### Computed minimum direct gaps for crystals that contain lead

For 13 crystals that contain lead, the minimum direct gaps come from calculations with PBE in SIESTA. The table collects them. Before these calculations, the structures had been relaxed with PBEsol. The formula alone gives the mean atomic mass. No calculation was needed for it.

| crystal | structure | mean atomic mass (u) | minimum direct gap (eV) |
|---|---|---|---|
| ZrCu2PbS4 | Pm | 69.2 | 0.46 |
| Ti2SnPbO6 | P4/mmm | 51.8 | 1.03 |
| Si3Pb3N8 | R3 | 58.4 | 0.46 |
| Y2ZrPbO6 | R32 | 57.2 | 1.93 |
| Mg3PbS4 | R3m | 51.0 | 1.77 |
| HfTiPb2O6 | I4/m | 73.7 | 2.35 |
| PbTiO3 | I4/m | 60.6 | 2.22 |
| Pb6SeS5 | P-6m2 | 123.5 | 1.28 |
| Zr2HfPb3O9 | Cmmm | 75.1 | 2.45 |
| SiPbP2 | P3m1 | 74.3 | 0.98 |
| HfTiPb2O6 | Fm-3m | 73.7 | 2.55 |
| Cs2PbO3 | Cmcm | 86.8 | 1.60 |
| HfPbO3 | I4/m | 86.7 | 2.33 |

Compare Zr2HfPb3O9 (mean atomic mass 75.1 u, minimum direct gap 2.45 eV) with SiPbP2 (mean atomic mass 74.3 u, minimum direct gap 0.98 eV). The mean atomic masses nearly match, the minimum direct gaps do not. Across these crystals, the mean atomic mass says little about the minimum direct gap.

Some of these crystals exist only on paper. The calculations do not show whether all of them can be made.